We calculated the formation energy, band gap, mean nearest-neighbour distance and density of 14 crystals of space group C2/m that contain tellurium. The method was r2SCAN. The calculations ran in the unnamed code.

| crystal | formation energy (eV/atom) | band gap (eV) | mean nearest-neighbour distance (Å) | density (g/cm³) |
|---|---|---|---|---|
| Cs2BiSbTe4 | -0.6752 | 1.010 | 3.303 | 5.651 |
| Sn6Te5Se | -0.2796 | 0.000 | 3.103 | 6.290 |
| Cd4PbTe5 | -0.4298 | 0.000 | 3.036 | 7.337 |
| ZnSn2Pb3Te6 | -0.3544 | 0.303 | 3.033 | 7.241 |
| BeSn2Pb3Te6 | -0.2824 | 0.317 | 2.932 | 7.051 |
| Ca2Mg4Te5S | -1.3400 | 1.629 | 2.908 | 4.378 |
| GeSn2Te2Se2 | -0.1885 | 0.000 | 2.877 | 6.053 |
| Mg6Te5Se | -1.0524 | 1.080 | 2.866 | 4.711 |
| GaInTe3 | -0.2515 | 0.000 | 2.782 | 5.903 |
| TiMo2SnTe8 | -0.2658 | 0.000 | 2.761 | 6.502 |
| Zn6Te5Se | -0.2678 | 0.000 | 2.743 | 6.739 |
| Mg6TeSe5 | -1.3630 | 2.026 | 2.710 | 4.308 |
| Ca2Mg4TeS5 | -1.7831 | 2.148 | 2.676 | 3.091 |
| Cu2Ag2TeO6 | -0.7097 | 1.114 | 1.987 | 6.230 |

Crystals with a larger band gap mostly have a lower formation energy. An exception is BeSn2Pb3Te6. Its band gap of 0.317 eV is larger than the 0.000 eV of Cd4PbTe5. Its formation energy of -0.2824 eV/atom is higher than the -0.4298 eV/atom of Cd4PbTe5. 4 crystals in the table contain magnesium. Their mean band gap is 1.721 eV. The mean for the others is 0.274 eV.